The table below gives the band gaps of 6 crystals that contain lithium, calculated with PBE+U in SIESTA. The crystal structures were relaxed beforehand with a different method, LDA. The mean atomic mass follows from the formula of each crystal and was not calculated.

```
crystal	structure	mean atomic mass (u)	band gap (eV)
Li2MnO3	C2/m	19	2.7
Li2TiMoO6	R-3	25	1.8
Li2ZrMoO6	R-3	30	2.1
Ca2LiLaTi4O12	I4/mmm	30	2.4
LiLaTi2O6	Pmm2	34	2.4
Li2HfMoO6	R-3	38	2.1
```

For this set of crystals, band gap and mean atomic mass appear to be unrelated. Averaged over the 3 crystals that contain molybdenum, the band gap is 2.0 eV, compared with 2.5 eV for the remaining ones.